## Point defects in crystals that contain silicon and their change in volume per atom and distance to the site's neighbours

Listed here are 11 point defects in crystals that contain silicon with their change in volume per atom and distance to the site's neighbours, calculated with r2SCAN in VASP 6.6.1.

```
crystal	crystal structure	defect	change in volume (%)	mean distance to neighbours (Å)
Si3N4	P6_3/m	8.33% In	4.98	2.0207
TaSi3C4	P3m1	12.5% N	-1.13	2.0423
Si3Ge4Sn	Cm	8.33% B	-2.62	2.1578
Si9Ge7	P3m1	4.76% As	0.19	2.4549
Si7C	Pmm2	In-doped, cell of 32 atoms	5.29	2.5392
Co4Si3Ge	R3	Cu-doped, cell of 32 atoms	0.90	2.5675
SrAuSi3	I4mm	Ge-doped, cell of 25 atoms	0.87	2.6195
TiSi2	Fddd	25% V	-2.92	2.6226
PtSi	Pnma	12.5% Al	0.12	2.6400
Os2Si3	Pbcn	Ge-doped, cell of 40 atoms	0.40	2.6648
HfSi2	Cmcm	Al-doped, cell of 30 atoms	0.41	2.7174
```

We find no clear link between the change in volume per atom and the distance to the site's neighbours here. Al-doped HfSi2 has the largest distance to the site's neighbours, at 2.7174 Å, and Si3N4 with 8.33% In the smallest, at 2.0207 Å.